Computed outward shift of the neighbours, maximum shift of a host atom and defect formation energy for a set of titanium vacancies

For each of 14 titanium vacancies, the outward shift of the neighbours, maximum shift of a host atom and defect formation energy given in the table were obtained from PET-OMAD-S calculations carried out with UPET 0.3.1.

\begin{tabular}{lrrrrr}
\hline
crystal & crystal structure & defect & mean outward shift of neighbours (Å) & max. shift of a host atom (Å) & defect formation energy (eV) \\
\hline
Ti2Al3Co3 & P-4m2 & Ti vacancy (next to 8 Al and 4 Co), cell of 31 atoms & -0.058 & 0.224 & 1.544 \\
Ti3NbSi4 & Pmmm & Ti vacancy (site 3 of 3), cell of 31 atoms & -0.060 & 0.187 & 1.787 \\
TiAs & P6\_3/mmc & Ti vacancy, cell of 31 atoms & -0.088 & 0.136 & 0.493 \\
TiTaAl6 & Cmmm & Ti vacancy, cell of 31 atoms & -0.015 & 0.134 & 2.253 \\
Ti4CN & Cmmm & Ti vacancy (next to 1 C and 2 N), cell of 23 atoms & 0.087 & 0.128 & 4.017 \\
ZrTi5N6 & P-3m1 & Ti vacancy (site 1 of 3), cell of 47 atoms & 0.073 & 0.091 & 4.065 \\
Ti4Al5Ag & P4/mmm & Ti vacancy (site 2 of 2), cell of 39 atoms & -0.032 & 0.085 & 1.996 \\
TiP & rock salt & Ti vacancy, cell of 31 atoms & -0.083 & 0.083 & 0.351 \\
Hf2TiC3 & P-3m1 & Ti vacancy, cell of 23 atoms & 0.078 & 0.081 & 9.382 \\
Ti3NbC2 & Imm2 & Ti vacancy (site 3 of 3), cell of 23 atoms & 0.067 & 0.077 & 4.684 \\
Ti4CN3 & Cmmm & Ti vacancy (next to 2 C and 4 N), cell of 31 atoms & 0.045 & 0.077 & 5.186 \\
Ti2Ta2NbC5 & Cm & Ti vacancy (site 2 of 2), cell of 29 atoms & 0.043 & 0.073 & 6.369 \\
Ti4Al2CN & P-3m1 & Ti vacancy (next to 3 N), cell of 31 atoms & 0.068 & 0.071 & 3.573 \\
Ti4BS2N & P-3m1 & Ti vacancy (6-fold site), cell of 31 atoms & -0.044 & 0.067 & 5.072 \\
\hline
\end{tabular}

Of all entries, the Ti vacancy in Hf2TiC3 has the highest defect formation energy and the Ti vacancy in TiP the lowest defect formation energy, at 9.382 eV and 0.351 eV respectively. For most pairs of crystals in the table, the one with the higher defect formation energy also has the larger outward shift of the neighbours. The Ti vacancy in Ti2Ta2NbC5 and the Ti vacancy in Ti4CN go against this tendency. The Ti vacancy in Ti2Ta2NbC5 has the higher defect formation energy of the two (6.369 eV against 4.017 eV). Yet its outward shift of the neighbours is smaller: 0.043 Å against 0.087 Å. The 6 crystals that contain carbon have a mean defect formation energy of 5.535 eV, compared with 2.195 eV for the remaining ones.